The volumes per atom of crystals of four elements

This table holds calculated volumes per atom for 8 crystals of four elements. The method was PBE+U, run in VASP. Mean atomic mass depends only on the formula. It is not a result of the calculations.

| crystal | structure | volume per atom (Å³) | mean atomic mass (u) |
|---|---|---|---|
| NaLaCo6O8 | Pm-3 | 11.75 | 40 |
| NaLaCo2F8 | I422 | 13.89 | 36 |
| NaV4Mn3O12 | P-1 | 10.50 | 29 |
| MnBSbO5 | P3_121 | 12.09 | 33 |
| Ba3V2O5F2 | I4/mmm | 15.39 | 53 |
| Cs2CoNiF6 | R3m | 16.62 | 50 |
| FePbCO4 | Cmce | 13.46 | 48 |
| Mg2TiSiO6 | R3 | 9.83 | 22 |

The volume per atom tends to follow the mean atomic mass. It is mostly larger where the mean atomic mass is higher. NaLaCo6O8 and NaLaCo2F8 break the tendency. With 40 u, the mean atomic mass of NaLaCo6O8 is higher than the 36 u of NaLaCo2F8. Its volume per atom, 11.75 Å³, is smaller than the 13.89 Å³ of NaLaCo2F8. The volume per atom ranges from 9.83 Å³ for Mg2TiSiO6 to 16.62 Å³ for Cs2CoNiF6. Whether all of these crystals can be made is not shown by such calculations. Some have never been more than hypothetical.